Films that contain nickel: calculated work function, mean nearest-neighbour distance and density of states near the Fermi level

Listed are 8 films that contain nickel with their work function, mean nearest-neighbour distance and density of states near the Fermi level, as calculated by PBE in VASP.

| crystal | crystal structure | film | work function (eV) | mean nearest-neighbour distance (Å) | DOS within 0.2 eV of the Fermi level (states/eV per atom) |
|---|---|---|---|---|---|
| LaNi2B2C(100) | I4/mmm | 7.6 Å | 3.74 | 1.8691 | 0.4 |
| ZrNi(001) | – | 8 Å, Ni at the surface | 3.89 | 2.5759 | 1.0 |
| NiCu4(001) | – | 11 Å, Cu at the surface | 4.46 | 2.4932 | 0.5 |
| MnFeNi2(110) | P4mm | 5.2 Å | 4.46 | 2.4540 | 1.1 |
| Al2CoNi(110) | Pmm2 | 8.7 Å | 4.54 | 2.4201 | 0.9 |
| CoNiPt2Si2(11-20) | R3m | 3.9 Å | 4.66 | 2.2684 | 0.8 |
| Ni3Ag2(111) | – | 10 Å, Ag at the surface | 4.79 | 2.4782 | 1.2 |
| Ni5Pt(110) | Pmmm | 4.2 Å | 5.14 | 2.4608 | 1.9 |

The work function is largest for Ni5Pt(110), with 5.14 eV, and smallest for LaNi2B2C(100), with 3.74 eV. A general tendency is seen: as the density of states near the Fermi level becomes higher, the work function mostly becomes larger too. An exception is seen for MnFeNi2(110) and CoNiPt2Si2(11-20): MnFeNi2(110) has the higher density of states near the Fermi level of the two (1.1 states/eV per atom against 0.8 states/eV per atom), yet its work function is smaller (4.46 eV against 4.66 eV).